## Band gap, ionisation energy and electron affinity of films that contain phosphorus

The table below lists the band gap, ionisation energy and electron affinity of 7 films that contain phosphorus, all calculated with PBEsol in GPAW. These runs used structures relaxed previously with PBE.

```
crystal,crystal structure,film,band gap (eV),ionisation energy (eV),electron affinity (eV)
In2SbP(11-20),R3m,8.9 Å,0.827,4.9,4.06
Ga2SbP(100),Pmn2_1,6.2 Å,0.640,5.3,4.63
Ga2AsP(11-20),–,"8 Å, As at the surface",1.561,5.4,3.79
Ga2PN(11-20),P3m1,3.6 Å,2.264,5.4,3.15
GaInP2(11-20),P3m1,8.1 Å,1.638,5.5,3.83
BP(110),zinc blende,16.1 Å,0.302,5.5,5.20
AuPS4(100),I-4,9.8 Å,0.532,5.6,5.04
```

Electron affinity and band gap broadly run against each other here: a larger electron affinity usually comes with a smaller band gap. It does not hold for GaInP2(11-20) against Ga2AsP(11-20): electron affinity 3.83 eV against 3.79 eV, but band gap 1.638 eV against 1.561 eV, so the band gap of GaInP2(11-20) is larger. Of the crystals listed, Ga2PN(11-20) has the largest band gap, at 2.264 eV, whilst BP(110) has the smallest, at 0.302 eV.